The table below collects the minimum direct gaps for 14 crystals that contain tungsten, computed with r2SCAN+rVV10 in VASP. These calculations start from structures relaxed earlier with another method, namely PBE+D3(BJ). Mean atomic mass is different: there is no calculation behind it, just the chemical formula.

```
crystal	minimum direct gap (eV)	mean atomic mass (u)
W2TeSe3 (Pmn2_1)	0.99	122
W2TeSe3 (P2_1/m)	1.11	122
WMoTe3S (Cm)	1.06	116
WMo3Te4Se4 (P3m1)	0.97	108
WMoSe4 (P-3m1)	1.43	99
WMoSe4 (Pmmn)	1.19	99
W2SeS3 (Pmn2_1)	1.47	90
W2SeS3 (P-6m2)	1.27	90
W2SeS3 (R3m)	1.57	90
W2SeS3 (Pmm2)	1.38	90
WMoSe2S2 (P3m1)	1.55	84
WS2 (P6_3/mmc)	1.96	83
WMo3Se3S5 (Pm)	1.39	72
WMoO4 (P-3m1)	1.41	57
```

Of all the crystals here, WS2 gives the largest minimum direct gap, 1.96 eV, and WMo3Te4Se4 the smallest minimum direct gap, 0.97 eV. Broadly, crystals with a higher mean atomic mass have a smaller minimum direct gap, though not every pair follows this. One exception is W2SeS3 (R3m) against WMo3Se3S5: W2SeS3 (R3m) has the higher mean atomic mass (90 u against 72 u), yet its minimum direct gap is larger, 1.57 eV against 1.39 eV. On average, the 4 crystals that contain tellurium come to a minimum direct gap of 1.03 eV, while the remaining crystals average 1.46 eV.